Results for crystals of space group P2_1 that contain oxygen: formation energy and mean nearest-neighbour distance

This table gives the formation energy and mean nearest-neighbour distance for 15 crystals of space group P2_1 that contain oxygen. The values come from calculations with MACE-MPA-0, done in MACE 0.3.16. The mean atomic mass is not a result of the calculations. It follows from the formula.

```
crystal    formation energy (eV/atom)  mean nearest-neighbour distance (Å)  mean atomic mass (u)
AlNO4                           −1.12                                1.436                  17.5
TiSiN2O                         −1.73                                1.724                  24.0
CsPH2O4                         −2.02                                1.476                  28.7
NbAlO4                          −2.81                                1.927                  30.6
TiNbO4                          −2.86                                2.036                  34.1
CsAsH2O4                        −1.54                                1.504                  34.2
CsSbH2O4                        −1.45                                1.525                  40.1
ZrNbO4                          −3.03                                2.089                  41.4
Ba2SiGeO6                       −2.78                                1.878                  47.1
HfTiO4                          −3.38                                1.998                  48.4
HfSiN2O                         −1.87                                1.749                  50.1
ZrHfO4                          −3.63                                2.095                  55.6
YTaO4                           −3.35                                2.044                  55.6
Zr2TeSO2                        −2.27                                2.310                  62.4
LuTaO4                          −3.42                                2.044                  70.0
```

The mean nearest-neighbour distance is largest for Zr2TeSO2, with 2.310 Å. It is smallest for AlNO4, with 1.436 Å. In most cases, a higher formation energy goes with a smaller mean nearest-neighbour distance. Compare Zr2TeSO2 with HfTiO4. The formation energy is higher for Zr2TeSO2 (−2.27 eV/atom) than for HfTiO4 (−3.38 eV/atom). Still, the mean nearest-neighbour distance of Zr2TeSO2 is larger, at 2.310 Å against 1.998 Å. Consider CsPH2O4 1.476 Å, CsAsH2O4 1.504 Å, CsSbH2O4 1.525 Å. Only one element changes, going down its group. The mean nearest-neighbour distance grows each time.